Ionisation energy, electron affinity and minimum direct gap for films with (11-20) faces

The table below lists the ionisation energy, electron affinity and minimum direct gap of 10 films with (11-20) faces, calculated with PBE in the unnamed plane-wave code.

| crystal | crystal structure | film | ionisation energy (eV) | electron affinity (eV) | minimum direct gap (eV) |
|---|---|---|---|---|---|
| BP(11-20) | R-3m | 6.4 Å | 5.255 | 4.846 | 0.6 |
| LiGaTe2(11-20) | R3m | 6.6 Å | 5.421 | 4.296 | 1.1 |
| Be3CdTe2S2(11-20) | R3m | 5.9 Å | 5.561 | 3.956 | 1.6 |
| MgCdTe2(11-20) | R3m | 11.6 Å | 5.526 | 3.796 | 1.7 |
| Al4Ga6Bi5Sb5(11-20) | – | 9 Å, Bi at the surface | 4.209 | 3.678 | 0.8 |
| AlBPN(11-20) | P3m1 | 9.5 Å | 5.047 | 3.441 | 1.6 |
| Si2GeSn(11-20) | P3m1 | 6.2 Å, H-capped | 5.085 | 3.110 | 2.3 |
| MgZn2Te3(11-20) | P3m1 | 4.4 Å | 5.587 | 3.083 | 2.5 |
| Al2CS(11-20) | R3m | 3.5 Å | 4.888 | 3.034 | 1.9 |
| BN(11-20) | wurtzite | 7.7 Å | 6.627 | 2.651 | 4.2 |

At the upper end of the minimum direct gap values is BN(11-20) with 4.2 eV. At the lower end is BP(11-20) with 0.6 eV. As a rule, though not without exceptions, a larger minimum direct gap goes together with a smaller electron affinity in this table. Compare Be3CdTe2S2(11-20) with Al4Ga6Bi5Sb5(11-20). The minimum direct gap is 1.6 eV for Be3CdTe2S2(11-20) and 0.8 eV for Al4Ga6Bi5Sb5(11-20), so it is larger for Be3CdTe2S2(11-20), yet the electron affinity of Be3CdTe2S2(11-20), 3.956 eV, is larger than the 3.678 eV of Al4Ga6Bi5Sb5(11-20).